With RPBE in SIESTA, we calculate the electron affinity and band gap of 9 films that contain silicon and list them below. The structures come from an earlier relaxation with PBE.

| crystal | crystal structure | film | electron affinity (eV) | band gap (eV) |
|---|---|---|---|---|
| SnSiO4(100) | Pmn2_1 | 7.5 Å | 5.81 | 0.354 |
| SiGeN2O(010) | Cm | 4.5 Å | 5.38 | 0.676 |
| ZnSiN2(11-20) | P3m1 | 7.7 Å | 3.78 | 1.129 |
| SiGe(11-20) | P3m1 | 7.9 Å, H-capped | 3.16 | 1.391 |
| SiO2(100) | C222_1 | 13.1 Å | 4.96 | 1.451 |
| Si3Ge2Sn(11-20) | P3m1 | 6.1 Å, H-capped | 3.09 | 1.605 |
| Sc2TiSiO7(010) | Cm | 4.4 Å | 1.88 | 3.064 |
| Si2N2O(110) | Cmc2_1 | 18.9 Å | 2.89 | 3.704 |
| HfSiO4(001) | I4_1/a | 10.5 Å | 2.65 | 4.540 |

We find the largest band gap for HfSiO4(001), at 4.540 eV, and the smallest band gap for SnSiO4(100), at 0.354 eV. Where the band gap is larger, the electron affinity tends to be smaller. The tendency fails for SiO2(100) against ZnSiN2(11-20): the band gap of SiO2(100) is larger (1.451 eV versus 1.129 eV), and still its electron affinity is larger (4.96 eV versus 3.78 eV).